A table of formation energy and mean nearest-neighbour distance for crystals of space group Cmm2

Listed in the table are the formation energy and mean nearest-neighbour distance of 10 crystals of space group Cmm2, computed with r2SCAN using the VASP 6.6.1 code. The column with the mean atomic mass follows from the formula alone, not from the calculations.

\begin{tabular}{lrrr}
\hline
crystal & formation energy (eV/atom) & mean nearest-neighbour distance (Å) & mean atomic mass (u) \\
\hline
Sc3Al3Ga2N8 & -1.421 & 1.96 & 29.2 \\
Zr2NbVO8 & -3.261 & 2.01 & 37.9 \\
Hf2NbIrO8 & -2.909 & 2.01 & 64.2 \\
Si5GeC2 & 0.297 & 2.07 & 29.6 \\
Sc3Al3Ga2P8 & -0.783 & 2.41 & 37.7 \\
Mg3ZnSe2S2 & -1.381 & 2.43 & 45.0 \\
AlGaIn2As2P2 & -0.458 & 2.45 & 67.3 \\
Sc3Al3Ga2As8 & -0.710 & 2.50 & 59.7 \\
YNbV5Sn6 & -0.266 & 2.81 & 88.4 \\
YNb5VSn6 & -0.336 & 2.90 & 101.3 \\
\hline
\end{tabular}

Crystals with a higher mean atomic mass tend to have a larger mean nearest-neighbour distance as well, although the trend is not strict. Look at Hf2NbIrO8 and Sc3Al3Ga2P8 to see that the rule is not strict: Hf2NbIrO8 has a higher mean atomic mass (64.2 u against 37.7 u), but a smaller mean nearest-neighbour distance (2.01 Å against 2.41 Å). In the series Sc3Al3Ga2N8 1.96 Å, Sc3Al3Ga2P8 2.41 Å, Sc3Al3Ga2As8 2.50 Å, only one element changes, moving down its group of the periodic table, and the mean nearest-neighbour distance increases each time. YNb5VSn6 stands out with the largest mean nearest-neighbour distance in the table (2.90 Å), while the smallest mean nearest-neighbour distance belongs to Sc3Al3Ga2N8 (1.96 Å).